# Crystals of space group R3c that contain oxygen compared by lattice parameters c

Using PET-OMat-S as implemented in UPET, we obtain the lattice parameters c of 10 crystals of space group R3c that contain oxygen, shown in the table. The calculations do not produce the mean atomic mass, which follows from the chemical formula.

| crystal | mean atomic mass (u) | c (Å) |
|---|---|---|
| GaFeO3 | 34.7 | 13.7831 |
| TiFeO3 | 30.3 | 13.9497 |
| TiVO3 | 29.4 | 14.1732 |
| CrCoO3 | 31.8 | 13.3931 |
| GaInO3 | 46.5 | 14.0408 |
| MnTlO3 | 61.5 | 14.0939 |
| HfZnO3 | 58.4 | 14.4614 |
| ZnSnO3 | 46.4 | 14.2129 |
| GaBiO3 | 65.3 | 13.9590 |
| LiTaO3 | 47.2 | 13.9334 |

Knowing the mean atomic mass of a crystal here says little about its lattice parameter c. HfZnO3 has the largest lattice parameter c in the table (14.4614 Å), and CrCoO3 has the smallest lattice parameter c (13.3931 Å).